Surface energy and mean nearest-neighbour distance of films with (110) faces

In the table below, 13 films with (110) faces are listed together with their surface energy and mean nearest-neighbour distance, which were calculated with PET-OMat-S using UPET 0.3.1.

| crystal | crystal structure | film | surface energy (J/m²) | mean nearest-neighbour distance (Å) |
|---|---|---|---|---|
| MnCoB4(110) | Pmm2 | 7.1 Å | 2.09 | 1.806 |
| HfC(110) | rock salt | 9.7 Å | 3.32 | 2.214 |
| NiSi2(110) | fluorite | 5.7 Å | 1.24 | 2.333 |
| AlCo(110) | CsCl type | 14.1 Å | 2.08 | 2.442 |
| ZnSe(110) | zinc blende | 10.0 Å | 0.31 | 2.443 |
| TaAlCo2(110) | P4/mmm | 3.9 Å | 2.06 | 2.479 |
| AlIr(110) | CsCl type | 4.2 Å | 2.03 | 2.593 |
| NiPt(110) | P4/mmm | 7.7 Å | 2.13 | 2.599 |
| Al6Co(110) | Immm | 11.3 Å | 0.86 | 2.629 |
| Li3Ag(110) | Fm-3m | 9.1 Å | 0.53 | 2.749 |
| ScAg(110) | CsCl type | 9.7 Å | 1.02 | 2.865 |
| RbNaICl(110) | P4mm | 12.9 Å | 0.09 | 2.947 |
| AuSn(110) | P4/mmm | 9.7 Å | 0.39 | 3.035 |

The surface energy ranges from 0.09 J/m² for RbNaICl(110) to 3.32 J/m² for HfC(110). A larger mean nearest-neighbour distance tends to go with a lower surface energy in this table. This does not hold for NiPt(110) and NiSi2(110). The mean nearest-neighbour distance of NiPt(110) is larger (2.599 Å against 2.333 Å), but its surface energy is higher (2.13 J/m² against 1.24 J/m²). A similar mean nearest-neighbour distance does not imply a similar surface energy: AlCo(110) and ZnSe(110), at 2.442 Å and 2.443 Å, have a surface energy of 2.08 J/m² and 0.31 J/m² respectively.